### Computed density, volume per atom and formation energy of crystals that contain zirconium

This table covers 8 crystals that contain zirconium. The columns give density, volume per atom and formation energy, calculated with r2SCAN using VASP. The mean atomic mass column is derived from the formula alone.

```json
[
  {"crystal": "Zr2TiVSi4 (Pmm2)", "density (g/cm³)": 5.0, "volume per atom (Å³)": 16.25, "formation energy (eV/atom)": -0.521, "mean atomic mass (u)": 49},
  {"crystal": "ZrCu (CsCl type)", "density (g/cm³)": 7.5, "volume per atom (Å³)": 17.24, "formation energy (eV/atom)": -0.094, "mean atomic mass (u)": 77},
  {"crystal": "ZrHfGe2O6 (Amm2)", "density (g/cm³)": 6.1, "volume per atom (Å³)": 13.96, "formation energy (eV/atom)": -2.575, "mean atomic mass (u)": 51},
  {"crystal": "ZrHfN2 (R3m)", "density (g/cm³)": 8.3, "volume per atom (Å³)": 14.91, "formation energy (eV/atom)": -1.692, "mean atomic mass (u)": 74},
  {"crystal": "ZrTiAl6 (I4mm)", "density (g/cm³)": 3.8, "volume per atom (Å³)": 16.37, "formation energy (eV/atom)": -0.483, "mean atomic mass (u)": 38},
  {"crystal": "Zr3Ta2Si3 (P6_3/mcm)", "density (g/cm³)": 8.4, "volume per atom (Å³)": 17.82, "formation energy (eV/atom)": -0.820, "mean atomic mass (u)": 90},
  {"crystal": "Zr3Hf2O10 (C2/m)", "density (g/cm³)": 8.1, "volume per atom (Å³)": 10.85, "formation energy (eV/atom)": -3.786, "mean atomic mass (u)": 53},
  {"crystal": "Ba4ZrHf2TiO12 (P4/mmm)", "density (g/cm³)": 7.3, "volume per atom (Å³)": 14.12, "formation energy (eV/atom)": -3.649, "mean atomic mass (u)": 62}
]
```

Of all entries, Zr3Ta2Si3 has the largest volume per atom (17.82 Å³). Zr3Hf2O10 has the smallest (10.85 Å³). Where the formation energy is higher, the volume per atom is usually larger too. The tendency does not hold for ZrTiAl6 and Zr3Ta2Si3. ZrTiAl6 has a higher formation energy (−0.483 eV/atom vs. −0.820 eV/atom). Its volume per atom is nonetheless smaller (16.37 Å³ vs. 17.82 Å³). The 3 crystals that contain oxygen have a mean volume per atom of 12.98 Å³. The others average 16.52 Å³.

Calculations of this kind do not show whether all of these crystals can be made. Some exist only on paper.